### The degree of spin polarisation near the Fermi level and mean nearest-neighbour distance of crystals that contain oxygen

The following table gathers calculated degree of spin polarisation near the Fermi level and mean nearest-neighbour distance for 10 crystals that contain oxygen. The calculations were performed in the unnamed code at the PBEsol level. Unlike the other columns, the mean atomic mass is fixed by the formula alone and was not calculated.

```
crystal    structure  degree of spin polarisation (%)  mean atomic mass (u)  mean nearest-neighbour distance (Å)
SrCdRuO4        I4mm                             8.32                  52.2                                2.051
NbMoO5          Amm2                            22.17                  38.4                                1.896
NiMoO3           R-3                            32.21                  40.5                                1.941
Ba2VFeO6        Pmm2                            39.76                  47.7                                2.031
ZnCd2CuO4       P3m1                            53.13                  52.2                                2.034
Sr2TiFeO6     P4/mmm                            53.38                  37.5                                2.052
Mg2CdFeO4     P4/mmm                            70.48                  35.1                                2.106
ScTiO3          R-3c                            73.62                  28.2                                1.998
PrBi2ClO4     P4/mmm                            96.77                  82.3                                2.404
PrBi2BrO4     P4/mmm                            97.12                  87.8                                2.419
```

At 97.12 %, the degree of spin polarisation near the Fermi level of PrBi2BrO4 is the highest in the table, whereas that of SrCdRuO4, at 8.32 %, is the lowest. There is a general tendency for the degree of spin polarisation near the Fermi level to be higher in those crystals whose mean nearest-neighbour distance is larger. Compare SrCdRuO4 with ScTiO3. With 2.051 Å against 1.998 Å, SrCdRuO4 has a larger mean nearest-neighbour distance, yet its degree of spin polarisation near the Fermi level of 8.32 % is lower than the 73.62 % of ScTiO3. With mean nearest-neighbour distances of 2.051 Å and 2.034 Å, SrCdRuO4 and ZnCd2CuO4 are hardly distinguishable in this respect, yet the degree of spin polarisation near the Fermi level is 8.32 % for the one and 53.13 % for the other.